### Crystals that contain silicon: effective electron mass and band gap

This memo covers 17 crystals that contain silicon. Their effective electron mass and band gap were calculated with GPAW 26.7.0 using RPBE, and the results are tabulated below. The geometries used here are those obtained from an earlier relaxation with PBE. Mean atomic masses are taken from the formulae rather than from the calculations.

\begin{tabular}{lrrrr}
\hline
crystal & structure & electron mass (mₑ) & mean atomic mass (u) & band gap (eV) \\
\hline
ZrSiC2 & P6\_3mc & 0.23 & 35.8 & 0.7 \\
HfSiC2 & P6\_3mc & 0.33 & 57.6 & 1.1 \\
SiSnC2 & P6\_3mc & 0.34 & 42.7 & 1.6 \\
SiGeO4 & Pmn2\_1 & 0.35 & 27.5 & 2.6 \\
Si5GeSnC5 & R3 & 0.36 & 32.7 & 1.6 \\
Li2In2SiGe3O12 & P1 & 0.38 & 34.1 & 2.8 \\
Mg2SiSnO6 & R3 & 0.38 & 29.1 & 3.5 \\
Li2Ga2SiGe3O12 & P1 & 0.38 & 29.6 & 3.2 \\
TiSiC2 & P6\_3mc & 0.38 & 25.0 & 1.0 \\
Hf2SiGeO8 & Immm & 0.40 & 48.8 & 1.6 \\
SnSiO4 & C2 & 0.57 & 35.1 & 2.6 \\
Mg2HfSiO6 & R3 & 0.58 & 35.1 & 5.0 \\
Li2Sc2SiGe3O12 & P1 & 0.62 & 27.1 & 4.0 \\
Si3N4 & P31c & 0.70 & 20.0 & 4.7 \\
Si3SnO8 & C2 & 0.96 & 27.6 & 3.5 \\
Mg2ZrSiO6 & R3 & 1.10 & 26.4 & 4.7 \\
TiSiO4 & Pnc2 & 2.30 & 23.3 & 2.1 \\
\hline
\end{tabular}

The data suggest that the effective electron mass is generally larger for crystals with a larger band gap. Mg2SiSnO6 and TiSiO4 are an exception: the band gap of Mg2SiSnO6 is larger (3.5 eV against 2.1 eV), but its effective electron mass of 0.38 mₑ is smaller than that of TiSiO4 (2.30 mₑ). The effective electron mass shows no consistent trend down the group: TiSiC2 0.38 mₑ, ZrSiC2 0.23 mₑ, HfSiC2 0.33 mₑ.